# Summary: distance to the site's neighbours and change in volume per atom of point defects in crystals that contain gallium

For 11 point defects in crystals that contain gallium I computed the distance to the site's neighbours and change in volume per atom with PBE+D3(BJ) in GPAW. The table gives the results.

| crystal | crystal structure | defect | mean distance to neighbours (Å) | change in volume (%) |
|---|---|---|---|---|
| Ga4Te3S | P3m1 | 16.7% As | 2.46 | −3.4 |
| Ga4TeSe3 | P3m1 | 16.7% As | 2.44 | −0.6 |
| GaIn3Se4 | P3m1 | Sn-doped, cell of 32 atoms | 2.75 | 1.6 |
| Ga2TeSe | P-6m2 | 12.5% I | 2.80 | 0.8 |
| GaIn3Te2Se2 | P3m1 | Ge-doped, cell of 32 atoms | 2.63 | −0.5 |
| Ga3InTeSe3 | P3m1 | Sn-doped, cell of 32 atoms | 2.77 | 0.2 |
| GaIn3Se2S2 | P3m1 | Pb-doped, −3% biaxial strain in the (0001) plane, cell of 32 atoms | 3.03 | 0.0 |
| GaTe | P6_3/mmc | Ge-doped, cell of 32 atoms | 2.69 | 0.0 |
| Ga4TeSe2S | P2/m | 12.5% Cl | 2.53 | −0.4 |
| GaTlSeS | P3m1 | I-doped, cell of 32 atoms | 2.81 | 1.9 |
| Ga2Tl2TeSe3 | P3m1 | 12.5% Mg | 2.72 | −1.5 |

Of all entries, Pb-doped GaIn3Se2S2 shows the largest distance to the site's neighbours, at 3.03 Å, while the smallest distance to the site's neighbours belongs to Ga4TeSe3 with 16.7% As, at 2.44 Å. In general, where the change in volume per atom is larger, the distance to the site's neighbours tends to be larger too. This does not hold for Sn-doped GaIn3Se4 and Pb-doped GaIn3Se2S2. With 1.6 % against 0.0 %, Sn-doped GaIn3Se4 has the larger change in volume per atom, yet its distance to the site's neighbours is smaller: 2.75 Å against 3.03 Å. For the 8 crystals that contain tellurium, the distance to the site's neighbours averages 2.63 Å, while the others average 2.86 Å.